Below are calculated values of maximum shift of a host atom and maximum gap near the Fermi level for 9 point defects in crystals that contain oxygen. The calculations used LDA in Quantum ESPRESSO 7.5.

```json
[
  {"crystal": "La2AlGaO6", "crystal structure": "C2/m", "defect": "Al-on-Ga antisite, cell of 40 atoms", "max. shift of a host atom (Å)": 0.1, "max. gap near the Fermi level (eV)": 3.837},
  {"crystal": "NaLiNb2O6", "crystal structure": "R3", "defect": "Li-on-Nb antisite (site 1 of 2), cell of 40 atoms", "max. shift of a host atom (Å)": 0.3, "max. gap near the Fermi level (eV)": 3.025},
  {"crystal": "Ta2O5", "crystal structure": "Pbam", "defect": "O vacancy (site 1 of 3), cell of 27 atoms", "max. shift of a host atom (Å)": 0.3, "max. gap near the Fermi level (eV)": 2.658},
  {"crystal": "K3TaSb2O9", "crystal structure": "P-3m1", "defect": "Sb vacancy, cell of 29 atoms", "max. shift of a host atom (Å)": 0.1, "max. gap near the Fermi level (eV)": 1.951},
  {"crystal": "BaTiO3", "crystal structure": "cubic perovskite", "defect": "Ba vacancy, cell of 39 atoms", "max. shift of a host atom (Å)": 0.1, "max. gap near the Fermi level (eV)": 1.901},
  {"crystal": "ScZnInO4", "crystal structure": "R3m", "defect": "O vacancy (next to 3 In and 1 Zn), cell of 27 atoms", "max. shift of a host atom (Å)": 0.3, "max. gap near the Fermi level (eV)": 1.260},
  {"crystal": "ZrTi2Pb3O9", "crystal structure": "P4mm", "defect": "Zr interstitial, cell of 31 atoms", "max. shift of a host atom (Å)": 1.0, "max. gap near the Fermi level (eV)": 0.909},
  {"crystal": "GeSn3O8", "crystal structure": "Immm", "defect": "O vacancy (site 1 of 3), cell of 23 atoms", "max. shift of a host atom (Å)": 0.2, "max. gap near the Fermi level (eV)": 0.873},
  {"crystal": "WO3", "crystal structure": "P4/nmm", "defect": "H interstitial, −0.8% biaxial strain in the (001) plane, cell of 33 atoms", "max. shift of a host atom (Å)": 0.0, "max. gap near the Fermi level (eV)": 0.383}
]
```

Knowing the maximum shift of a host atom of a crystal in this table says little about its maximum gap near the Fermi level. Of all entries, the Al-on-Ga antisite in La2AlGaO6 shows the largest maximum gap near the Fermi level (3.837 eV). The smallest maximum gap near the Fermi level belongs to the H interstitial in WO3 (0.383 eV).